Crystals of three elements: electronic permittivity, effective hole mass and static permittivity

Calculations with LDA in Quantum ESPRESSO 7.5 give the electronic permittivity, effective hole mass and static permittivity of the 7 crystals of three elements shown in the table.

```
crystal          electronic relative permittivity  hole mass (mₑ)  static relative permittivity
Si2N2O (Cmc2_1)                             3.374           2.370                             6
LiBS2 (P3m1)                                6.389           0.881                            12
ScInN2 (Pmmn)                               9.091           0.548                            40
YScN2 (P3m1)                                7.253           0.440                            17
KHF2 (I4/mcm)                               2.027           4.488                             5
Al2CdTe4 (I-4)                              8.775           0.264                            11
KLaO2 (R-3m)                                3.777           1.520                            17
```

KHF2 has the largest effective hole mass in the table, at 4.488 mₑ, and Al2CdTe4 the smallest, at 0.264 mₑ. A higher electronic permittivity tends to go with a smaller effective hole mass. Although the electronic permittivity of ScInN2 is higher than that of YScN2 (9.091 against 7.253), its effective hole mass is larger (0.548 mₑ against 0.440 mₑ).